# Calculated formation energy, density and lattice parameter a across crystals of space group P-6 that contain palladium

Using PBEsol in VASP 6.6.1, we calculated the formation energy, density and lattice parameter a of 6 crystals of space group P-6 that contain palladium, and the results are listed below. For mean atomic mass, the formula is all that is needed, so this column is not a calculated property.

```
crystal      formation energy (eV/atom)  density (g/cm³)  mean atomic mass (u)  a (Å)
Pd3Ru3Si2Ge                      -0.363            9.906                    83   6.32
Pd3W3SiGe2                       -0.058           13.054                   116   6.23
Pd3Pt3SiGe2                      -0.594           13.416                   120   6.51
Pd4SiGe                          -0.671           10.161                    88   6.56
AlPd6BBi                         -0.412           11.135                    98   7.00
Y3Al3NiPd2                       -0.781            6.066                    69   7.16
```

There is a general tendency for the lattice parameter a to be smaller in crystals whose formation energy is higher. Exceptions exist. Take AlPd6BBi: its formation energy, -0.412 eV/atom, is higher than that of Pd3Pt3SiGe2, -0.594 eV/atom. Yet its lattice parameter a, 7.00 Å, is larger than that of Pd3Pt3SiGe2, 6.51 Å. The table spans lattice parameter a values from 6.23 Å for Pd3W3SiGe2 up to 7.16 Å for Y3Al3NiPd2.